## Results for crystals that contain potassium: minimum direct gaps

The table lists the minimum direct gaps of 13 crystals that contain potassium, calculated with HSE06@PBE in GPAW. All structures used here had first been relaxed with PBEsol. The mean atomic mass requires no calculation of the crystal. It follows from the formula alone.

```
crystal     structure  minimum direct gap (eV)  mean atomic mass (u)
KHF2           I4/mcm                    9.419                    20
KTlAs2F12         P-1                    6.404                    39
KNaTaNbO6          R3                    6.214                    43
KLiNb2O6           R3                    4.582                    33
KBaHfNbO6       F-43m                    4.316                    54
K2TeCl6         Fm-3m                    3.510                    46
K4TaGaCl12       R-3m                    2.983                    46
KBr2Cl         P4/mmm                    2.805                    59
KSbO2            R-3m                    2.518                    48
K2PtBr6        P4/mnc                    2.411                    84
K2AgBiI6        Fm-3m                    2.352                   116
KYHf2Se6         Amm2                    1.746                    96
KSrIn3P4        P-43m                    0.918                    66
```

The largest minimum direct gap in the table belongs to KHF2, the smallest minimum direct gap to KSrIn3P4. Crystals with a larger minimum direct gap tend to have a lower mean atomic mass, though not without exception. The tendency does not hold for KBaHfNbO6 and K4TaGaCl12. Although KBaHfNbO6 has a larger minimum direct gap (4.316 eV, compared with 2.983 eV), its mean atomic mass is higher: 54 u against 46 u. Likewise, K2AgBiI6 has the larger minimum direct gap when compared with KSrIn3P4 (2.352 eV against 0.918 eV), but the mean atomic mass of K2AgBiI6, 116 u, is higher than that of KSrIn3P4, 66 u.